For 11 crystals of two elements, the mean nearest-neighbour distance, Young's modulus and elastic constant C44 were calculated with BLYP using SIESTA and are given below.

| crystal | structure | mean nearest-neighbour distance (Å) | Young's modulus (GPa) | C44 (GPa) |
|---|---|---|---|---|
| TiN | rock salt | 2.15 | 424 | 160.81 |
| ZrN | rock salt | 2.33 | 350 | 115.34 |
| ScN | rock salt | 2.28 | 347 | 162.80 |
| NbN | rock salt | 2.24 | 280 | 67.28 |
| CoRu | NiAs type | 2.61 | 274 | 95.74 |
| WO3 | P4/nmm | 1.85 | 206 | 52.25 |
| AlNi | CsCl type | 2.54 | 153 | 101.18 |
| ScF3 | ReO3 type | 2.04 | 98 | 12.37 |
| CaF2 | fluorite | 2.41 | 93 | 27.32 |
| YF3 | ReO3 type | 2.20 | 83 | 10.69 |
| YAu | CsCl type | 3.14 | 79 | 32.11 |

Values of elastic constant C44 extend from 10.69 GPa, calculated for YF3, up to 162.80 GPa, calculated for ScN. In most cases, the Young's modulus is higher where the elastic constant C44 is higher. The tendency is not followed by AlNi and NbN. Although the elastic constant C44 of AlNi is higher (101.18 GPa against 67.28 GPa), its Young's modulus is lower than that of NbN (153 GPa against 280 GPa). For the 3 crystals that contain fluorine, the mean elastic constant C44 amounts to 16.79 GPa. For all others it is 98.44 GPa.